# Table of lattice parameter a and density for crystals with the spinel structure

Calculated here with SevenNet-l3i5 in SevenNet 0.13.0: lattice parameter a and density of 8 crystals with the spinel structure, one row per crystal.

```
crystal    a (Å)  density (g/cm³)
Li2ZnCl4  10.450              2.6
MgV2O4     8.548              4.0
Al2CoO4    8.179              4.3
In2CdSe4  11.572              5.6
CaRh2O4    8.990              5.7
Ga2CuO4    8.437              5.9
Mn2ZnTe4  11.535              5.9
NiRh2O4    8.615              6.8
```

Plotted against each other, lattice parameter a and density scatter without a clear trend in this set.